# Calculated values of surface energy, work function, density of states near the Fermi level and mean nearest-neighbour distance across films with (100) faces that contain germanium

The table that follows reports the surface energy, work function, density of states near the Fermi level and mean nearest-neighbour distance of 7 films with (100) faces that contain germanium, each calculated with PBEsol in VASP 6.6.1.

```
crystal         crystal structure    film  surface energy (J/m²)  work function (eV)  DOS within 0.2 eV of the Fermi level (states/eV per atom)  mean nearest-neighbour distance (Å)
MoGe2(100)                   Pnma  12.6 Å                    2.0                4.84                                                       0.49                               2.5745
Ti2Si3Ge(100)                  C2   6.3 Å                    2.0                4.28                                                       0.65                               2.5382
TiSiGe(100)                  C2/m  13.7 Å                    1.6                4.26                                                       0.36                               2.5330
TiMoSi3Ge(100)                 C2   6.2 Å                    2.0                4.41                                                       0.68                               2.5255
GdFe2Ge2(100)              I4/mmm   6.0 Å                    2.0                3.99                                                       0.93                               2.4143
CeNi2Ge2(100)              I4/mmm   4.1 Å                    1.5                4.14                                                       1.85                               2.3814
Cu2GeSe3(100)                Imm2   6.0 Å                    0.4                5.15                                                       0.41                               2.3472
```

The largest mean nearest-neighbour distance in the table belongs to MoGe2(100) (2.5745 Å), and the smallest belongs to Cu2GeSe3(100) (2.3472 Å). Crystals with a larger mean nearest-neighbour distance tend to have a higher surface energy as well. Compare TiSiGe(100) with GdFe2Ge2(100). The mean nearest-neighbour distance is larger for TiSiGe(100) (2.5330 Å against 2.4143 Å), but the surface energy of TiSiGe(100) is lower (1.6 J/m² against 2.0 J/m²).